Using VASP 6.6.1 and PBEsol, the band gap and mean nearest-neighbour distance were calculated for 12 crystals of space group Cm that contain nitrogen. The results are tabulated below. The mean atomic mass requires no calculation beyond the chemical formula of each crystal.

| crystal | band gap (eV) | mean atomic mass (u) | mean nearest-neighbour distance (Å) |
|---|---|---|---|
| Y3ScSi6N8O6 | 2.58 | 28.68 | 1.78 |
| Sc4InBN6 | 1.18 | 32.46 | 1.96 |
| YAl3Ga2N6 | 2.41 | 32.78 | 1.93 |
| ScAl3GaInN6 | 2.22 | 32.87 | 1.93 |
| Sc5GaInN7 | 0.68 | 36.24 | 2.20 |
| Y3Al3Ga2N8 | 0.93 | 37.45 | 2.13 |
| ScGa2N3 | 2.17 | 37.74 | 1.97 |
| Y2Sc2AlInN6 | 0.68 | 41.13 | 2.23 |
| Ga5InAs2N4 | 0.00 | 55.78 | 2.05 |
| ZrTaNb5N7 | 0.00 | 59.63 | 2.16 |
| Ga5InSb3N3 | 0.00 | 72.56 | 2.14 |
| GaIn5As5N | 0.00 | 86.04 | 2.42 |

Of all entries, GaIn5As5N shows the largest mean nearest-neighbour distance (2.42 Å). At the other end stands Y3ScSi6N8O6, with 1.78 Å. Crystals with a larger band gap tend to have a smaller mean nearest-neighbour distance, although the trend is not without exceptions. The trend does not hold for Sc5GaInN7 and Ga5InAs2N4. Although the band gap of Sc5GaInN7 is larger (0.68 eV compared with 0.00 eV), its mean nearest-neighbour distance of 2.20 Å is larger than the 2.05 Å of Ga5InAs2N4.